The table lists the band gaps of 12 crystals of space group R3c that contain oxygen, which we calculate with PBE0@PBE in GPAW 26.7.0. Before these calculations, the crystal structures are relaxed with PBEsol. We take the mean atomic mass from the formula, so it does not depend on the calculations.

| crystal | mean atomic mass (u) | band gap (eV) |
|---|---|---|
| ZnSnO3 | 46.4 | 3.78 |
| GaInO3 | 46.5 | 4.00 |
| AgNO3 | 34.0 | 4.05 |
| AlInO3 | 38.0 | 4.75 |
| AlBiO3 | 56.8 | 4.86 |
| NaNbO3 | 32.8 | 5.27 |
| NaTaO3 | 50.4 | 5.31 |
| LiNbO3 | 29.6 | 6.15 |
| HfZnO3 | 58.4 | 6.22 |
| ZrZnO3 | 40.9 | 6.38 |
| LiTaO3 | 47.2 | 6.39 |
| AlGaO3 | 28.9 | 6.44 |

With 6.44 eV, AlGaO3 tops the table in band gap, and ZnSnO3 comes last with 3.78 eV. Knowing the band gap of a crystal here says little about its mean atomic mass.